Calculations with B3PW91 in PySCF gave the band gaps shown here. The set covers 9 crystals that contain gallium. The crystal structures were relaxed beforehand with PBE. The mean atomic mass was not computed in these runs. It is set by the composition.

| crystal | structure | mean atomic mass (u) | band gap (eV) |
|---|---|---|---|
| Ga2AsP | P3m1 | 61.3 | 1.8 |
| GaInP2 | P3m1 | 61.6 | 1.6 |
| GaInN2 | P3m1 | 53.1 | 1.5 |
| GaP | zinc blende | 50.3 | 2.7 |
| GaN | zinc blende | 41.9 | 3.0 |
| AlGa2InAs4 | Pm | 72.6 | 1.1 |
| Ga2AsP | P-4m2 | 61.3 | 1.9 |
| GaIn2P3 | P3m1 | 65.4 | 1.4 |
| GaN | wurtzite | 41.9 | 3.2 |

A higher mean atomic mass usually goes with a smaller band gap in this table. The trend fails for Ga2AsP (P3m1) against GaInN2. Mean atomic mass: 61.3 u and 53.1 u. Band gap: 1.8 eV and 1.5 eV. The band gap of Ga2AsP (P3m1) is larger despite the higher mean atomic mass.